Using PBE within Quantum ESPRESSO, we calculated the density of states near the Fermi level, work function and mean nearest-neighbour distance of 9 films with (001) faces that contain selenium. The results are collected in the table.

| crystal | crystal structure | film | DOS within 0.2 eV of the Fermi level (states/eV per atom) | work function (eV) | mean nearest-neighbour distance (Å) |
|---|---|---|---|---|---|
| Co3Se4(001) | C2/m | 16.1 Å | 0.811 | 5.02 | 2.33 |
| TeSe(001) | P4/mmm | 9.4 Å | 0.541 | 4.41 | 2.82 |
| LaSe(001) | rock salt | 12.2 Å | 0.665 | 2.49 | 3.01 |
| LaLu2Se3(001) | – | 9 Å, Lu at the surface | 0.446 | 3.11 | 2.87 |
| PdSe2(001) | Pa-3 | 9.4 Å | 0.413 | 4.85 | 2.47 |
| Ge3Se2O4(001) | – | 9 Å, Se at the surface | 0.362 | 4.98 | 1.97 |
| Cr3Se4(001) | C2/m | 5.7 Å | 0.896 | 5.13 | 2.34 |
| Ti3Se2O4(001) | – | 9 Å, Se at the surface | 0.429 | 5.42 | 1.97 |
| RhSe2(001) | Pa-3 | 9.1 Å | 0.521 | 4.72 | 2.48 |

The largest work function in the table, 5.42 eV, belongs to Ti3Se2O4(001), and the smallest, 2.49 eV, to LaSe(001). The mean nearest-neighbour distance generally runs counter to the work function, being smaller in crystals whose work function is larger. This tendency is not without exceptions. Although Cr3Se4(001) has the larger work function (5.13 eV against 4.98 eV for Ge3Se2O4(001)), its mean nearest-neighbour distance of 2.34 Å is larger than that of Ge3Se2O4(001), 1.97 Å.